The table below lists the maximum atomic spin moment and distance to the site's neighbours of 7 point defects in crystals that contain sulfur, calculated with PBEsol in VASP 6.6.1.

| crystal | crystal structure | defect | max. spin moment of an atom (μB) | mean distance to neighbours (Å) |
|---|---|---|---|---|
| MoS2 | – | 4.17% Sb, sheet | 0.11 | 2.7801 |
| MnS | rock salt | 12.5% Cr | 3.90 | 2.4395 |
| ZnCo2S4 | spinel | Mn-doped, cell of 28 atoms | 2.07 | 2.2813 |
| BaNiS2 | P4/nmm | 12.5% Fe | 1.93 | 2.2663 |
| AgGaS2 | I-42d | Fe-doped, cell of 32 atoms | 3.40 | 2.2478 |
| BaFe2S4 | P6_322 | Co-doped, cell of 28 atoms | 2.65 | 2.1239 |
| CaLi2GeSO3 | Cm | Sb-doped, cell of 32 atoms | 0.19 | 1.9726 |

No clear trend links the maximum atomic spin moment to the distance to the site's neighbours in these results.